Using Quantum ESPRESSO with LDA, we obtained the static permittivity, electronic permittivity, shear modulus and maximum zone-centre phonon frequency without LO shift of 15 crystals of two elements, listed in the table below.

\begin{tabular}{lrrrrr}
\hline
crystal & structure & static relative permittivity & electronic relative permittivity & shear modulus (GPa) & max. phonon at Γ, no LO shift (cm⁻¹) \\
\hline
BAs & zinc blende & 10 & 9.672 & 132.5 & 701.9 \\
AlAs & wurtzite & 11 & 9.533 & 39.8 & 363.7 \\
BeSe & zinc blende & 8 & 6.134 & 56.5 & 522.8 \\
GaN & wurtzite & 10 & 5.665 & 113.3 & 699.3 \\
MgS & rock salt & 14 & 5.597 & 58.4 & 252.4 \\
SrS & rock salt & 11 & 4.995 & 37.1 & 193.9 \\
MgSe & zinc blende & 7 & 4.816 & 15.6 & 279.4 \\
HfO2 & rutile & 24 & 4.648 & 107.4 & 811.3 \\
BN & zinc blende & 7 & 4.563 & 402.2 & 1067.6 \\
LiI & rock salt & 13 & 4.491 & 17.1 & 171.2 \\
LiBr & rock salt & 11 & 3.692 & 22.0 & 197.7 \\
K2O & antifluorite & 8 & 3.223 & 16.4 & 239.3 \\
LiCl & rock salt & 10 & 3.188 & 27.6 & 229.7 \\
RbF & rock salt & 6 & 2.231 & 16.6 & 172.6 \\
LiF & rock salt & 8 & 2.114 & 62.3 & 345.3 \\
\hline
\end{tabular}

Crystals with a higher maximum zone-centre phonon frequency without LO shift mostly have a higher shear modulus as well. MgSe and SrS go against this tendency. MgSe has the higher maximum zone-centre phonon frequency without LO shift (279.4 cm⁻¹ against 193.9 cm⁻¹), yet its shear modulus, 15.6 GPa, is lower than that of SrS, 37.1 GPa. At the top of the shear modulus range stands BN with 402.2 GPa. At the bottom stands MgSe with 15.6 GPa.